Films with (010) faces: mean nearest-neighbour distance and surface energy

10 films with (010) faces with their mean nearest-neighbour distance and surface energy, calculated with PET-MAD-S 1.6 in UPET 0.3.1.

| crystal | crystal structure | film | mean nearest-neighbour distance (Å) | surface energy (J/m²) |
|---|---|---|---|---|
| Nb3CN2(010) | Amm2 | 4.6 Å | 2.017 | 3.013 |
| MgCd3O4(010) | Cm | 5.3 Å | 2.027 | 1.052 |
| HfTi2CN2(010) | Imm2 | 8.7 Å | 2.100 | 1.612 |
| CaF2(010) | Pnma | 5.3 Å | 2.206 | 0.751 |
| HfMoAs4(010) | Cm | 10.1 Å | 2.568 | 1.538 |
| Al4GaSb5(010) | Imm2 | 10.9 Å | 2.657 | 0.663 |
| LaSi(010) | Pnma | 4.0 Å | 2.667 | 0.989 |
| Cd2Pb3Se5(010) | C2/m | 9.0 Å | 2.832 | 0.259 |
| RbHfAgTe3(010) | P2_1/m | 8.3 Å | 2.885 | 0.329 |
| Pb5Se2S3(010) | Immm | 9.2 Å | 2.931 | 0.313 |

Nb3CN2(010) tops the table in surface energy with 3.013 J/m², and Cd2Pb3Se5(010) comes last with 0.259 J/m². Crystals with a larger mean nearest-neighbour distance mostly have a lower surface energy.

Against the trend, HfTi2CN2(010) has a larger mean nearest-neighbour distance than MgCd3O4(010), 2.100 Å against 2.027 Å, while its surface energy of 1.612 J/m² is higher than the 1.052 J/m² of MgCd3O4(010). Nb3CN2(010) and MgCd3O4(010) have nearly the same mean nearest-neighbour distance (2.017 Å, 2.027 Å) but clearly different surface energy (3.013 J/m², 1.052 J/m²).